# A survey of minimum direct gap and electron affinity in films that contain fluorine

The 7 films that contain fluorine in the table below are compared by their minimum direct gap and electron affinity. Every entry is a calculated value, obtained with PBE+D3(BJ) as implemented in CP2K. The geometries were not optimised in these calculations but taken from an earlier relaxation with PBEsol.

| crystal | crystal structure | film | minimum direct gap (eV) | electron affinity (eV) |
|---|---|---|---|---|
| SrCa2F6(100) | I4/mmm | 5.9 Å | 5.4 | 0.91 |
| Ba3Cl5F(10-10) | – | 14 Å, F at the surface | 4.9 | 1.94 |
| NaF(110) | rock salt | 16.4 Å | 5.0 | 1.25 |
| LaTeF(100) | P4/nmm | 6.4 Å | 0.9 | 3.28 |
| SrCaF4(101) | P4/mmm | 12.9 Å | 6.7 | 1.16 |
| Sr4H7F(001) | – | 14 Å, F at the surface | 3.1 | 0.99 |
| LiAgF4(001) | P2_1/c | 4.0 Å | 1.7 | 6.77 |

The electron affinity ranges from 0.91 eV for SrCa2F6(100) to 6.77 eV for LiAgF4(001). Crystals with a larger electron affinity tend, on the whole, to have a smaller minimum direct gap. The tendency does not hold everywhere. For NaF(110), the electron affinity is 1.25 eV, above the 0.99 eV of Sr4H7F(001), but the minimum direct gap of NaF(110), 5.0 eV, is larger than that of Sr4H7F(001), 3.1 eV.